# Mean nearest-neighbour distance and density of crystals that contain molybdenum

The mean nearest-neighbour distance and density shown for these 10 crystals that contain molybdenum come from PBE+D3(BJ) calculations run in GPAW.

| crystal | structure | mean nearest-neighbour distance (Å) | density (g/cm³) |
|---|---|---|---|
| MoSnTeO8 | P3m1 | 1.8023 | 4.368 |
| TiMoSe2S2 | P-6m2 | 2.4748 | 5.335 |
| NbMoO4 | Cm | 2.0376 | 5.934 |
| TaMo3Se2S6 | P3m1 | 2.4386 | 6.218 |
| NbW2MoS8 | P3m1 | 2.4188 | 6.386 |
| TiMoTe3S | P3m1 | 2.6232 | 6.739 |
| NbMo3Se7S | P3m1 | 2.5217 | 6.799 |
| MoSe2 | CdI2 type | 2.5438 | 7.221 |
| Mo5Te3Se7 | Cm | 2.5623 | 7.450 |
| W3MoTe2Se6 | Pm | 2.5724 | 8.847 |

Of the crystals listed, TiMoTe3S has the largest mean nearest-neighbour distance, at 2.6232 Å, and MoSnTeO8 the smallest, at 1.8023 Å. In most cases, a crystal with a larger mean nearest-neighbour distance also has a higher density. Compared with NbW2MoS8, TiMoSe2S2 has the larger mean nearest-neighbour distance (2.4748 Å against 2.4188 Å) and still the lower density (5.335 g/cm³ against 6.386 g/cm³).